### Substitution energy and density of states near the Fermi level across a set of point defects in crystals that contain silicon

For 13 point defects in crystals that contain silicon we list here the substitution energy and density of states near the Fermi level, which were obtained from calculations with r2SCAN, carried out in the unnamed code.

\begin{tabular}{lrrrr}
\hline
crystal & crystal structure & defect & substitution energy (eV) & DOS within 0.4 eV of the Fermi level (states/eV per atom) \\
\hline
NiSi2 & fluorite & Mn-doped, cell of 24 atoms & -0.47 & 0.22 \\
Ti3Ta3Si2C4 & P3m1 & Hf-doped, cell of 48 atoms & -0.43 & 0.34 \\
CoSi2 & fluorite & Ir-doped, cell of 24 atoms & -0.17 & 0.33 \\
Zr5Si3 & P6\_3/mcm & Nb-doped, cell of 32 atoms & 0.11 & 0.48 \\
Ni3Pd2Pt3Si4 & Pm & Ge-doped, cell of 24 atoms & 0.79 & 0.19 \\
Hf2Ni2Si3 & Cmcm & As-doped, cell of 28 atoms & 0.80 & 0.40 \\
LaSi2 & I4\_1/amd & Sr-doped, cell of 30 atoms & 0.84 & 0.41 \\
Mo3Si5Ge & Fmm2 & As-doped, cell of 27 atoms & 1.00 & 0.15 \\
MnAl2Si & P6\_3/mmc & Sn-doped, cell of 32 atoms & 1.32 & 0.41 \\
CoNi3MoSi7 & R3m & Sn-doped, cell of 36 atoms & 1.32 & 0.41 \\
Ti10Si3Ge3 & P-62m & Ni-doped, cell of 32 atoms & 1.77 & 0.72 \\
Mo5Si3 & I4/mcm & C-doped, cell of 32 atoms & 3.07 & 0.65 \\
CoSi & CsCl type & Zn-doped, cell of 32 atoms & 3.48 & 0.54 \\
\hline
\end{tabular}

Comparing the substitution energy with the density of states near the Fermi level, one finds that the two mostly rise together, a higher substitution energy going with a higher density of states near the Fermi level in most of the table. A departure from this tendency is seen for As-doped Mo3Si5Ge and Hf-doped Ti3Ta3Si2C4. Of the two, As-doped Mo3Si5Ge has the higher substitution energy, 1.00 eV compared with −0.43 eV, whereas its density of states near the Fermi level, 0.15 states/eV per atom, is lower than the 0.34 states/eV per atom of Hf-doped Ti3Ta3Si2C4. The densities of states near the Fermi level range from 0.15 states/eV per atom for As-doped Mo3Si5Ge up to 0.72 states/eV per atom for Ni-doped Ti10Si3Ge3. The energies of the defects, all of them neutral, are stated for atoms exchanged with the pure elements.